The formation energy and maximum atomic spin moment of 9 crystals that contain silver are given below. These values come from calculations with PBE+U in VASP.

| crystal | structure | formation energy (eV/atom) | max. spin moment of an atom (μB) |
|---|---|---|---|
| LiFeAgO2 | C2/c | -1.29 | 3.7 |
| MgNiAg2F7 | Imma | -2.29 | 1.8 |
| GdAg6Ge4 | Amm2 | -0.02 | 6.9 |
| Mn2AgAuF6 | P-1 | -2.10 | 4.7 |
| BaV2AgF11 | I4/m | -2.93 | 1.1 |
| Cs2CrAgF6 | P-3m1 | -2.73 | 2.9 |
| VAgOF4 | P2_1/c | -2.38 | 0.0 |
| NiAgSi2O6 | C2/c | -2.24 | 1.8 |
| LiFeAgF4 | Pc | -2.32 | 3.8 |

The formation energy ranges from -2.93 eV/atom for BaV2AgF11 to -0.02 eV/atom for GdAg6Ge4. So GdAg6Ge4 has the highest value, and BaV2AgF11 has the lowest. There is a general trend between the formation energy and the maximum atomic spin moment. It is not strict, but a higher formation energy mostly means a larger maximum atomic spin moment. An exception to the trend: NiAgSi2O6 has a higher formation energy than LiFeAgF4 (-2.24 eV/atom against -2.32 eV/atom), but a smaller maximum atomic spin moment (1.8 μB against 3.8 μB). Some crystals here contain fluorine, namely 6 of them. Their formation energy averages -2.46 eV/atom. The rest average -1.18 eV/atom.